Each row is one of 12 point defects in crystals that contain selenium, and the columns give the maximum atomic spin moment and distance to the site's neighbours. The numbers are calculated, using r2SCAN+D3(BJ) as implemented in the unnamed code.

```
crystal      crystal structure                            defect  max. spin moment of an atom (μB)  mean distance to neighbours (Å)
WSe2                  P6_3/mmc        Ni-doped, cell of 54 atoms                             1.274                             2.51
Bi3SbTe3Se3                 Cm        Ti-doped, cell of 30 atoms                             0.838                             2.78
GaSe                     P-6m2        Co-doped, cell of 32 atoms                             2.035                             2.36
In2SeS                       –  P-doped, sheet, cell of 36 atoms                             0.327                             2.50
Al3Ga5Se8                 P3m1        Cd-doped, cell of 64 atoms                             0.059                             2.60
Cd3SeS2                  I-4m2         P-doped, cell of 30 atoms                             0.243                             2.50
MoSe2                 P6_3/mmc        Rh-doped, cell of 24 atoms                             0.821                             2.54
VSe2                 CdI2 type         P-doped, cell of 27 atoms                             1.285                             2.35
TaSe2                 P6_3/mmc                             25% V                             1.279                             2.52
KNaSe             half-Heusler        Sb-doped, cell of 24 atoms                             0.450                             3.29
InSe                  P6_3/mmc        Nb-doped, cell of 32 atoms                             1.298                             2.61
NbSe2                 P6_3/mmc         V-doped, cell of 24 atoms                             1.597                             2.55
```

If you scan the maximum atomic spin moment column, the top value belongs to Co-doped GaSe with 2.035 μB and the bottom value to Cd-doped Al3Ga5Se8 with 0.059 μB. If you look for a relation between the maximum atomic spin moment and the distance to the site's neighbours here, you won't find a clear one.